For 9 crystals that contain aluminium, the table gives the density of states near the Fermi level and Fermi velocity as we calculate them with LDA (VWN), using FLEUR. A relaxation with r2SCAN provides the crystal structures for these calculations.

```
crystal               DOS within 0.2 eV of the Fermi level (states/eV per atom)  mean Fermi velocity (×10⁵ m/s)
AlP (WC type)                                                              0.30                          11.564
AlCuAg (P3m1)                                                              0.31                           9.331
AlGaNi2 (Heusler)                                                          0.42                           7.289
Al2NiCu (P4mm)                                                             0.31                           6.653
AlCuPt2 (P4/mmm)                                                           0.19                           6.254
Al2Co (antifluorite)                                                       0.62                           5.724
AlFeCo2 (Heusler)                                                          0.35                           5.098
AlGaRu2 (Heusler)                                                          0.83                           5.032
ThAl2 (P6/mmm)                                                             0.25                           4.054
```

AlP has the highest Fermi velocity in the table, 11.564 ×10⁵ m/s, and ThAl2 has the lowest Fermi velocity, 4.054 ×10⁵ m/s. The density of states near the Fermi level does not follow the Fermi velocity in any clear way in this set. The Fermi velocity of AlFeCo2 is 5.098 ×10⁵ m/s and that of AlGaRu2 is 5.032 ×10⁵ m/s, almost the same, yet the density of states near the Fermi level differs clearly, 0.35 states/eV per atom against 0.83 states/eV per atom.